Listed below are the longitudinal speed of sound and density of 9 crystals that contain lithium. All values were obtained from PET-OMat-S calculations in UPET.

```
crystal      structure  longitudinal speed of sound (km/s)  density (g/cm³)
Ca3LiMgB3N6       R-3m                                8.28            2.594
Li6MnCoN4         I222                                7.33            3.241
Li2V3MnO8          R3m                                6.43            3.829
Li2In             Cmcm                                3.84            3.806
LiIn2Ir        Heusler                                3.79           10.162
Li2MgBi         P4/mmm                                3.60            4.835
LiCuBrCl            Pm                                3.58            3.491
SrCaLiPt            Cm                                2.92            4.517
LiNdMgHg         F-43m                                2.83            6.436
```

A higher longitudinal speed of sound is mostly accompanied by a lower density in this table. An exception is LiIn2Ir: its longitudinal speed of sound is higher than that of SrCaLiPt (3.79 km/s against 2.92 km/s), yet its density is higher (10.162 g/cm³ against 4.517 g/cm³). A further exception is Li2V3MnO8: its longitudinal speed of sound of 6.43 km/s is higher than that of LiCuBrCl (3.58 km/s), yet its density of 3.829 g/cm³ is higher than that of LiCuBrCl (3.491 g/cm³). Li2In and LiIn2Ir have nearly the same longitudinal speed of sound (3.84 km/s and 3.79 km/s) but clearly different values of density (3.806 g/cm³ and 10.162 g/cm³). LiIn2Ir has the highest density of all entries, 10.162 g/cm³, while Ca3LiMgB3N6 has the lowest density, 2.594 g/cm³.